The table lists the formation energy, density of states near the Fermi level and degree of spin polarisation near the Fermi level of 6 crystals with the cubic perovskite structure, calculated with PBE in CP2K.

```
crystal	formation energy (eV/atom)	DOS within 0.2 eV of the Fermi level (states/eV per atom)	degree of spin polarisation (%)
SrVO3	-2.7530	0.340	20
LaFeO3	-2.3356	0.421	51
BaCrO3	-2.3020	0.735	100
YFeO3	-2.1884	0.475	65
InFeO3	-0.9954	0.450	47
GaFeO3	-0.8453	0.356	8
```

- Crystals with a higher density of states near the Fermi level tend to have a higher degree of spin polarisation near the Fermi level, although not without exception.
- One deviation concerns InFeO3 and LaFeO3: with 0.450 states/eV per atom against 0.421 states/eV per atom, InFeO3 has the higher density of states near the Fermi level, yet its degree of spin polarisation near the Fermi level, 47 %, is lower than the 51 % of LaFeO3.
- BaCrO3 has the highest degree of spin polarisation near the Fermi level of all entries, 100 %, while GaFeO3 has the lowest degree of spin polarisation near the Fermi level, 8 %.